**The calculated lattice parameters a of a set of crystals with the zinc-blende structure**

Using revPBE+D3(BJ) in GPAW 26.7.0, we calculated the lattice parameters a of 7 crystals with the zinc-blende structure, and the results are collected in the table below. The mean atomic mass in the table is not a calculated result, but follows directly from each formula.

| crystal | mean atomic mass (u) | a (Å) |
|---|---|---|
| ZnO | 41 | 4.5916 |
| ZnS | 49 | 5.3544 |
| ZnSe | 72 | 5.6284 |
| CdS | 72 | 5.8237 |
| ZnTe | 96 | 6.0430 |
| GaSb | 96 | 6.0984 |
| GaBi | 139 | 6.3248 |

Of all the crystals here, GaBi has the largest lattice parameter a, at 6.3248 Å, and ZnO the smallest lattice parameter a, at 4.5916 Å. As a loose trend, the mean atomic mass is higher in those crystals whose lattice parameter a is larger.

Where only one element changes, going down a group of the periodic table, the lattice parameter a climbs each time (ZnO 4.5916 Å, ZnS 5.3544 Å, ZnSe 5.6284 Å, ZnTe 6.0430 Å). If the table is split in two, the 4 crystals that contain zinc average 5.4043 Å in lattice parameter a, while the remaining ones average 6.0823 Å.